Calculated values of lattice parameter a and density for 9 crystals of space group Pmmn that contain germanium follow. All runs used PBE in GPAW 26.7.0.

\begin{tabular}{lrr}
\hline
crystal & a (Å) & density (g/cm³) \\
\hline
NiGe & 3.281 & 8.152 \\
TiTaSiGe & 3.621 & 8.579 \\
TiNbSiGe & 3.622 & 6.284 \\
HfTiGe2 & 3.819 & 8.734 \\
ZrTiGe2 & 3.829 & 6.614 \\
ZrHfGe2 & 3.970 & 8.983 \\
NbNi2Ge & 3.995 & 8.646 \\
GePbTeS & 4.229 & 6.724 \\
TiNi2Ge & 4.295 & 7.726 \\
\hline
\end{tabular}

The lattice parameter a does not follow the density in any clear way here. The lattice parameter a ranges from 3.281 Å for NiGe to 4.295 Å for TiNi2Ge. PBE usually gives volumes slightly larger than measured, and so densities slightly too low. Some of these crystals exist only on paper, and calculations of this kind cannot show whether all of them can be made.